Elastic constant C44, density and longitudinal speed of sound, calculated with PBE in VASP 6.6.1, for 10 crystals that contain oxygen. Values are below. Volumes from PBE tend to be slightly larger than measured ones. So densities come out slightly too low.

| crystal | structure | C44 (GPa) | density (g/cm³) | longitudinal speed of sound (km/s) |
|---|---|---|---|---|
| LaZnPO | P4/nmm | 29 | 5.696 | 4.7 |
| Hf3TiO8 | P-43m | 29 | 9.067 | 5.7 |
| NaLaSO | P4/nmm | 14 | 4.329 | 4.6 |
| La2O3 | P-3m1 | 56 | 6.517 | 5.0 |
| Zr8O13 | R-3 | 78 | 5.055 | 6.7 |
| CdO | rock salt | 47 | 7.796 | 4.9 |
| ScAlO3 | R-3 | 101 | 3.866 | 9.2 |
| ZnAl4CdO8 | F-43m | 110 | 4.742 | 7.8 |
| Ba2ZrPbO6 | P4/mmm | 70 | 7.046 | 5.7 |
| NbAlO4 | I4_1/a | 34 | 5.156 | 7.4 |

Crystals with a higher elastic constant C44 mostly have a higher longitudinal speed of sound too. Not without exceptions. CdO is an exception with respect to Hf3TiO8. Its elastic constant C44 is higher (47 GPa against 29 GPa), but its longitudinal speed of sound is lower (4.9 km/s against 5.7 km/s).